**Transverse speed of sound, minimum optical phonon frequency and shear modulus for a set of crystals that contain oxygen**

For 11 crystals that contain oxygen, we calculated the transverse speed of sound, minimum optical phonon frequency and shear modulus with SevenNet-l3i5 in SevenNet, and the results are collected in the table below.

\begin{tabular}{lrrr}
\hline
crystal & transverse speed of sound (km/s) & min. optical phonon at Γ (cm⁻¹) & shear modulus (GPa) \\
\hline
Ba2SrZr3O9 (Pmm2) & 3.7 & 49 & 79 \\
Zr4GeO10 (R-3m) & 3.6 & -183 & 77 \\
Si2As2O (Cmc2\_1) & 2.5 & 70 & 23 \\
MgSb2O6 (C2/m) & 2.8 & -70 & 40 \\
Ga4CO4 (Cmc2\_1) & 3.1 & 88 & 44 \\
Cd2ClOF (Cmme) & 1.3 & -29 & 7 \\
BaHfAl2O6 (P4/mmm) & 3.8 & -203 & 108 \\
Ca2BiSbO6 (C2/m) & 2.9 & 61 & 49 \\
Mg4ZnO5 (Immm) & 4.7 & 130 & 90 \\
MgTeH2O5 (C2/c) & 2.5 & 55 & 22 \\
Ba2NbRuO6 (Fm-3m) & 3.3 & 107 & 71 \\
\hline
\end{tabular}

No clear relation between transverse speed of sound and minimum optical phonon frequency is apparent in this table. Among the crystals listed, the highest minimum optical phonon frequency is found for Mg4ZnO5, at 130 cm⁻¹, while BaHfAl2O6 has the lowest, at -203 cm⁻¹.

As is customary, imaginary phonon frequencies are reported in the table as negative numbers, and any such value signals that the structure is not stable in this form.